The table below lists the density of states near the Fermi level and formation energy of 13 crystals that contain tin, all calculated with PBE in CP2K 2026.2.

| crystal | structure | DOS within 0.2 eV of the Fermi level (states/eV per atom) | formation energy (eV/atom) |
|---|---|---|---|
| Si4Ge2SnC3 | I-4m2 | 0.137 | 0.424 |
| Ta2GeSnC2 | P3m1 | 0.542 | 0.368 |
| NbSi4SnC4 | Imm2 | 0.369 | 0.311 |
| CoSnH3 | Cmcm | 0.504 | 0.261 |
| Al5Sn2 | I4/mmm | 0.444 | 0.171 |
| Si4Ge3Sn3 | Imm2 | 0.093 | 0.131 |
| NiCuAg4Sn2 | Pmm2 | 0.352 | 0.092 |
| Cd2Ni3Sn2 | C2/m | 0.590 | -0.002 |
| Ti3Sn | Fm-3m | 0.857 | -0.162 |
| InAu2PdSn | P3m1 | 0.322 | -0.193 |
| Sr2In2SnPb | P3m1 | 0.301 | -0.427 |
| HfSnS4 | R-3m | 0.562 | -0.679 |
| Sc2Au2Sn | P4/mbm | 0.431 | -0.766 |

No crystal in the table has a density of states near the Fermi level above that of Ti3Sn, which comes to 0.857 states/eV per atom, and none falls below that of Si4Ge3Sn3, at 0.093 states/eV per atom. As far as this table goes, the formation energy and the density of states near the Fermi level seem to be unrelated. Those 3 crystals that contain silicon come out at 0.200 states/eV per atom for the mean density of states near the Fermi level, and the remaining crystals at 0.490 states/eV per atom.